Minimum direct gaps of crystals that contain selenium

The rows hold 14 crystals that contain selenium. Their minimum direct gaps are calculated values, obtained with optB88-vdW in CP2K. rev-vdW-DF2 was used for the relaxation that preceded these calculations. Mean atomic masses follow from the formulas. They are not results of the calculations.

```json
[
  {"crystal": "W2Mo2Te5Se3 (P3m1)", "mean atomic mass (u)": 119.54, "minimum direct gap (eV)": 0.37},
  {"crystal": "WSe3 (P4/mbm)", "mean atomic mass (u)": 105.19, "minimum direct gap (eV)": 0.51},
  {"crystal": "WMoSe4 (P-3m1)", "mean atomic mass (u)": 99.28, "minimum direct gap (eV)": 1.25},
  {"crystal": "SnSe (Pnma)", "mean atomic mass (u)": 98.84, "minimum direct gap (eV)": 0.74},
  {"crystal": "WSeS (P6_3mc)", "mean atomic mass (u)": 98.29, "minimum direct gap (eV)": 1.69},
  {"crystal": "W2SeS3 (P-6m2)", "mean atomic mass (u)": 90.47, "minimum direct gap (eV)": 1.01},
  {"crystal": "W2SeS3 (Cm)", "mean atomic mass (u)": 90.47, "minimum direct gap (eV)": 1.54},
  {"crystal": "AlInTeSe (P3m1)", "mean atomic mass (u)": 87.09, "minimum direct gap (eV)": 0.38},
  {"crystal": "Sn3SeS2 (C2/m)", "mean atomic mass (u)": 83.20, "minimum direct gap (eV)": 0.24},
  {"crystal": "MoSeS (P6_3mc)", "mean atomic mass (u)": 68.99, "minimum direct gap (eV)": 1.56},
  {"crystal": "Sn2SeS3 (P3m1)", "mean atomic mass (u)": 68.76, "minimum direct gap (eV)": 1.04},
  {"crystal": "ZrSn4Se2S8 (P3m1)", "mean atomic mass (u)": 65.37, "minimum direct gap (eV)": 1.02},
  {"crystal": "TiSn4Se2S8 (P3m1)", "mean atomic mass (u)": 62.48, "minimum direct gap (eV)": 0.22},
  {"crystal": "Zr2SeS3 (P3m1)", "mean atomic mass (u)": 59.60, "minimum direct gap (eV)": 0.96}
]
```

Minimum direct gap and mean atomic mass show no clear relation in this table. W2SeS3 (P-6m2) and ZrSn4Se2S8 have nearly the same minimum direct gap, 1.01 eV and 1.02 eV. Their mean atomic mass differs clearly, 90.47 u against 65.37 u.